Mean nearest-neighbour distance and density across crystals that contain tungsten

For 14 crystals that contain tungsten, we calculated the mean nearest-neighbour distance and density. The calculations used PET-MAD-S 1.6 and were carried out in UPET. No calculation was needed for the mean atomic mass. The chemical formula fixes it.

```
crystal            mean nearest-neighbour distance (Å)  density (g/cm³)  mean atomic mass (u)
Ta3WMo2 (P4/mmm)                                2.7837            15.12                153.10
W4BSe (I-4m2)                                   2.3871            15.07                137.52
W4MoAs4C (P3m1)                                 2.4662            12.85                114.30
Ta2WN3 (P-6m2)                                  2.1928            15.42                 97.96
W4MoN5 (P-6m2)                                  2.1730            14.79                 90.13
WPbS4 (I4_1/a)                                  2.3315             5.66                 86.55
TiWN (P4/nmm)                                   2.1808            11.37                 81.90
AlGaW2B2 (Amm2)                                 2.1657            11.74                 81.00
Li2WGeSe6 (R3)                                  2.4681             5.58                 74.42
WMo3N4 (C2/m)                                   2.1568            10.96                 65.96
WMoSi4 (P4/nmm)                                 2.5796             8.16                 65.36
MgCdW2O6 (R3)                                   2.0246             8.86                 60.04
WSiO4 (Cmmm)                                    1.8081             8.21                 45.99
Na2TiWO6 (P4/mmm)                               2.0221             5.39                 37.37
```

There is a clear tendency here. The mean atomic mass is usually higher when the density is higher. The tendency does not hold for WMo3N4 and WPbS4. Of the two, WMo3N4 has the higher density, at 10.96 g/cm³ compared with 5.66 g/cm³. But its mean atomic mass of 65.96 u is lower than the 86.55 u of WPbS4. The atoms of WPbS4 are heavier than those of WMo3N4, yet WPbS4 is the less dense of the two. The reason is space. Each atom in WPbS4 takes up 25.411 Å³, against 9.997 Å³ in WMo3N4. Density is mean atomic mass divided by volume per atom, so the extra room outweighs the extra mass. Among the crystals, 3 contain oxygen. Their mean density is 7.49 g/cm³, compared with 11.52 g/cm³ for the others.